For 13 crystals that contain oxygen, the minimum direct gaps given below were obtained from PBE calculations carried out in CP2K 2026.2. Prior to these calculations, all structures were relaxed with LDA. The mean atomic mass listed in the table is obtained from the formula and does not depend on the calculations.

```
crystal	mean atomic mass (u)	minimum direct gap (eV)
Hf3SnO8 (P-43m)	65.2	4.28
BaSrZrHfO6 (Pmmm)	59.1	3.54
Sr2HfSnO6 (I4/m)	56.8	4.58
Sr2ZrHfO6 (Amm2)	54.1	3.97
MgCdW2O8 (P2)	52.7	3.24
Zr2HfO6 (Immm)	50.8	3.84
BaSrZr2O6 (P4/mmm)	50.3	3.54
SnO2 (P4_2/nmc)	50.2	1.25
Nb2O5 (I4/mmm)	38.0	1.09
NbAlO4 (P-4m2)	30.6	2.24
Si3SnO8 (P3m1)	27.6	3.26
ScAlO3 (R3c)	24.0	4.94
MgSiO3 (Pbcn)	20.1	4.88
```

The mean atomic mass shows no systematic dependence on the minimum direct gap for these crystals. With 4.94 eV, ScAlO3 has the largest minimum direct gap of all entries, whereas the minimum direct gap of Nb2O5, 1.09 eV, is the smallest. For MgCdW2O8 and Si3SnO8, the minimum direct gap is almost the same (3.24 eV versus 3.26 eV), whereas the mean atomic mass differs clearly (52.7 u versus 27.6 u).